GPAW calculations at the PBE+D3(BJ) level gave the volume per atom and minimum optical phonon frequency of the 8 crystals of space group R-3m listed here.

```
crystal   volume per atom (Å³)  min. optical phonon at Γ (cm⁻¹)
Bi2Te3                    33.4                             42.2
Ca2P                      32.9                            158.9
Sb2TeSe2                  27.7                             58.1
In2Te2S                   27.1                            -92.4
TaTe2                     25.6                            110.4
As                        21.0                            165.2
TaS2                      19.0                            228.2
NbS2                      18.9                            228.0
```

The volume per atom is largest for Bi2Te3 (33.4 Å³) and smallest for NbS2 (18.9 Å³). As a rule, a higher minimum optical phonon frequency goes with a smaller volume per atom in this table. Compare Ca2P and In2Te2S: the minimum optical phonon frequency is 158.9 cm⁻¹ against -92.4 cm⁻¹, the volume per atom 32.9 Å³ against 27.1 Å³, so Ca2P combines a higher minimum optical phonon frequency with a volume per atom that is larger.

A negative frequency in the table denotes an imaginary mode, so the structure is not stable in this form.